The table below lists the substitution energy, distance to the site's neighbours and change in volume per atom I have calculated so far for 12 nickel-doped crystals that contain iridium, using MACE-MPA-0 in MACE.

| crystal | crystal structure | defect | substitution energy (eV) | mean distance to neighbours (Å) | change in volume (%) |
|---|---|---|---|---|---|
| Ti3Ir | Pm-3n | Ni-doped, cell of 32 atoms | 1.50 | 2.769 | −0.3 |
| Al4CoCu2Ir | Cmm2 | Ni-doped, cell of 32 atoms | −0.08 | 2.745 | 0.2 |
| PtIrMo6 | Pm-3 | Ni-doped, cell of 32 atoms | 0.71 | 2.741 | −1.0 |
| IrMo3 | Pm-3n | Ni-doped, cell of 32 atoms | 0.67 | 2.729 | −0.5 |
| SrIr2 | cubic Laves | Ni-doped, cell of 24 atoms | 0.14 | 2.719 | −0.7 |
| Al3Ir | Cu3Au type | Ni-doped, cell of 32 atoms | 0.91 | 2.708 | −0.5 |
| PdIr2 | I4/mmm | Ni-doped, −0.8% biaxial strain in the (001) plane, cell of 27 atoms | −0.18 | 2.703 | −0.5 |
| IrRuSi2 | P4/mmm | Ni-doped, cell of 32 atoms | 0.36 | 2.693 | −0.7 |
| AlCu6Ir | P4/mmm | Ni-doped, cell of 32 atoms | −0.32 | 2.580 | −0.8 |
| Al4RhIr | I4/mmm | Ni-doped, cell of 24 atoms | 0.90 | 2.563 | −1.0 |
| Al4CuIr | I422 | Ni-doped, cell of 24 atoms | 0.85 | 2.529 | −1.4 |
| PdIrGe | P4/nmm | Ni-doped, cell of 24 atoms | 0.63 | 2.361 | −1.0 |

I looked for a trend between distance to the site's neighbours and substitution energy but found none that is clear in these data.

For the defects, which are neutral, I give energies for atoms exchanged with the pure elements.